A survey of density and mean nearest-neighbour distance in crystals with the zinc-blende structure

For 8 crystals with the zinc-blende structure, we collect here the density and mean nearest-neighbour distance as calculated with r2SCAN0 using VASP. The mean atomic mass is included for reference. It follows from the formula and is not an outcome of the calculations.

```
crystal  density (g/cm³)  mean nearest-neighbour distance (Å)  mean atomic mass (u)
AlN                 3.32                                1.881                 20.49
GaSb                5.63                                2.637                 95.74
HgS                 7.56                                2.551                116.33
BeO                 3.08                                1.636                 12.51
InP                 4.79                                2.541                 72.90
GaP                 4.19                                2.350                 50.35
BeS                 2.38                                2.103                 20.54
ScN                 3.39                                2.109                 29.48
```

Broadly, crystals with a higher density also tend to have a higher mean atomic mass. AlN does not fit this tendency: its density is higher than that of BeS (3.32 g/cm³ against 2.38 g/cm³), yet its mean atomic mass is lower (20.49 u against 20.54 u). Comparing BeS with AlN, the first has the heavier atoms and yet the lower density. This is entirely down to the larger volume per atom, 14.32 Å³ against 10.25 Å³, since density is mean atomic mass over volume per atom.